Computed density and volume per atom for a set of crystals that contain cobalt

This section reports the density and volume per atom of 19 crystals that contain cobalt. The values were calculated with the unnamed plane-wave code, using PBE. The mean atomic mass in the table is not a calculated result but follows from the chemical formula.

| crystal | structure | density (g/cm³) | volume per atom (Å³) | mean atomic mass (u) |
|---|---|---|---|---|
| Li2TiCoO4 | Cm | 4.2 | 9.0 | 23.08 |
| Li2TiCoO4 | P1 | 4.2 | 9.1 | 23.08 |
| CoSi | CsCl type | 6.7 | 10.8 | 43.51 |
| Mn2Al2CoNiSi2 | P-4m2 | 6.2 | 11.3 | 42.20 |
| LiCoF4 | P2_1/c | 3.5 | 11.3 | 23.64 |
| Mn4Al4CoNi3Si4 | P-43m | 6.2 | 11.4 | 42.19 |
| Co5Ru3Si2Ge2 | Pmm2 | 9.0 | 12.3 | 66.61 |
| Ce2ZrCoO6 | Fm-3m | 6.9 | 12.6 | 52.64 |
| Al5Co2Cu3 | P4/mmm | 5.8 | 12.7 | 44.34 |
| Fe2CoPd | Amm2 | 9.0 | 12.7 | 69.26 |
| Co5Pd3Si8 | Cm | 6.7 | 13.0 | 52.41 |
| Co3Ge2 | P-6m2 | 8.2 | 13.0 | 64.41 |
| Nb3Co7Mo3 | R3m | 9.5 | 13.2 | 75.32 |
| Co4PtSi10 | C2/m | 5.9 | 13.4 | 47.44 |
| CoCu2 | fluorite | 7.3 | 14.1 | 62.01 |
| V2CoNiGe2 | P-4m2 | 7.1 | 14.2 | 60.79 |
| CoIrRuSi6 | P3m1 | 6.6 | 14.5 | 57.86 |
| LaCo5 | P6/mmm | 8.2 | 14.5 | 72.26 |
| Co2AuSn | P4/mmm | 12.2 | 14.7 | 108.39 |

Of the crystals listed, Co2AuSn has the largest volume per atom, 14.7 Å³, and Li2TiCoO4 (Cm) has the smallest volume per atom, 9.0 Å³. In general, the volume per atom is larger where the mean atomic mass is higher. This does not hold for Co5Ru3Si2Ge2 compared with Co4PtSi10. With a higher mean atomic mass, 66.61 u versus 47.44 u, Co5Ru3Si2Ge2 nonetheless has a smaller volume per atom, 12.3 Å³ versus 13.4 Å³. A mean volume per atom of 9.8 Å³ is obtained for the 3 crystals that contain lithium, compared with 13.0 Å³ for the others.